## Density and mean nearest-neighbour distance of crystals that contain gallium

Here we list density and mean nearest-neighbour distance for 19 crystals that contain gallium. The calculations used PET-MAD-S 1.6 and were run in UPET. The column for mean atomic mass is taken from the formula. No calculation was needed for it.

```
crystal             density (g/cm³)  mean nearest-neighbour distance (Å)  mean atomic mass (u)
GaNi2Cu2Ag3 (Pmmm)              9.7                                 2.59                 79.73
GaMo2C (P6_3/mmc)               8.6                                 2.27                 68.41
Zn3GaInO6 (R3m)                 6.1                                 1.97                 43.33
ScGa2InO6 (R3)                  6.1                                 1.97                 39.52
AlGa4InN6 (Cm)                  5.9                                 1.94                 42.06
Rb2GaAuH6 (Fm-3m)               5.9                                 2.11                 44.37
GaBSb2 (P3m1)                   5.8                                 2.39                 81.01
AlGaTlSb3 (P3m1)                5.8                                 2.70                111.06
Ga2B3Sb2N3 (Cm)                 5.6                                 1.75                 45.74
Ga2SbAs (Pmn2_1)                5.4                                 2.50                 84.03
Ga3InAs4 (P-4m2)                5.4                                 2.49                 77.96
AlGaIn3As5 (Cm)                 5.2                                 2.51                 81.58
Ga6As5P (Cm)                    5.1                                 2.43                 68.66
AlGa (Cm)                       4.9                                 2.81                 48.35
Al2GaIn2As5 (C2)                4.9                                 2.49                 72.79
Ga5AsP4 (Cm)                    4.4                                 2.37                 54.74
Ga2SeS2 (Imm2)                  4.1                                 2.33                 56.51
GaCuPCl (R3m)                   4.1                                 2.28                 49.92
KGaSe2 (I-42d)                  3.8                                 2.63                 66.69
```

AlGa has the largest mean nearest-neighbour distance in the table, 2.81 Å. Ga2B3Sb2N3 has the smallest mean nearest-neighbour distance, 1.75 Å. The table shows a trend. Where the mean atomic mass is higher, the mean nearest-neighbour distance is mostly larger. GaBSb2 is an exception. Its mean atomic mass is higher than that of AlGa (81.01 u against 48.35 u). Yet its mean nearest-neighbour distance is smaller: 2.39 Å against 2.81 Å.